### Current results on mean nearest-neighbour distance, minimum optical phonon frequency and maximum zone-centre phonon frequency without LO shift for crystals of space group R-3

The table below lists the mean nearest-neighbour distance, minimum optical phonon frequency and maximum zone-centre phonon frequency without LO shift I have calculated so far for 9 crystals of space group R-3, using PET-OMat-S in UPET.

| crystal | mean nearest-neighbour distance (Å) | min. optical phonon at Γ (cm⁻¹) | max. phonon at Γ, no LO shift (cm⁻¹) |
|---|---|---|---|
| MnNiC2O6 | 1.4712 | 175 | 1391 |
| La2MnAlO6 | 2.0366 | -632 | 680 |
| NbAg2BiO6 | 2.0976 | 45 | 690 |
| CaCrB2O6 | 1.5427 | 179 | 1154 |
| Ba2CuB6O12 | 1.5326 | -125 | 1478 |
| NiCu5Sn6 | 2.5908 | 72 | 222 |
| Na2PdO6 | 1.7051 | 90 | 825 |
| LiFePO4 | 1.6710 | 94 | 1214 |
| Y3Pt4 | 2.8621 | 41 | 180 |

I see a general tendency for a larger mean nearest-neighbour distance to go with a lower maximum zone-centre phonon frequency without LO shift. I note an exception in NbAg2BiO6 compared with La2MnAlO6: its mean nearest-neighbour distance is larger (2.0976 Å versus 2.0366 Å), while its maximum zone-centre phonon frequency without LO shift is higher (690 cm⁻¹ versus 680 cm⁻¹). Y3Pt4 comes out with the largest mean nearest-neighbour distance in the table, 2.8621 Å, while the smallest mean nearest-neighbour distance, 1.4712 Å, belongs to MnNiC2O6. In the table of phonon frequencies, I list imaginary frequencies as negative numbers. A negative entry therefore means that the structure is not stable in this form. Calculations of this kind do not show whether all of these crystals can be made, and some of them exist only on paper.